Calculated formation energy and mean nearest-neighbour distance of crystals of space group P-6m2

Calculated with AM05 in SIESTA, the formation energy and mean nearest-neighbour distance of 6 crystals of space group P-6m2 are collected in the table below.

| crystal | formation energy (eV/atom) | mean nearest-neighbour distance (Å) |
|---|---|---|
| K6SeC | 0.23 | 3.15 |
| Ag2AuSn | 0.07 | 2.90 |
| InAg2Au | 0.02 | 2.89 |
| Na6SeC | 0.15 | 2.68 |
| In4SeSO4 | -1.20 | 2.34 |
| Li6SeC | -0.21 | 2.20 |

Of all entries, K6SeC shows the largest mean nearest-neighbour distance and Li6SeC the smallest, with 3.15 Å and 2.20 Å respectively. In general, a higher formation energy goes with a larger mean nearest-neighbour distance in this table. With a formation energy of 0.15 eV/atom, Na6SeC exceeds Ag2AuSn (0.07 eV/atom) in this respect, yet the mean nearest-neighbour distance of Na6SeC, 2.68 Å, is smaller than that of Ag2AuSn, 2.90 Å.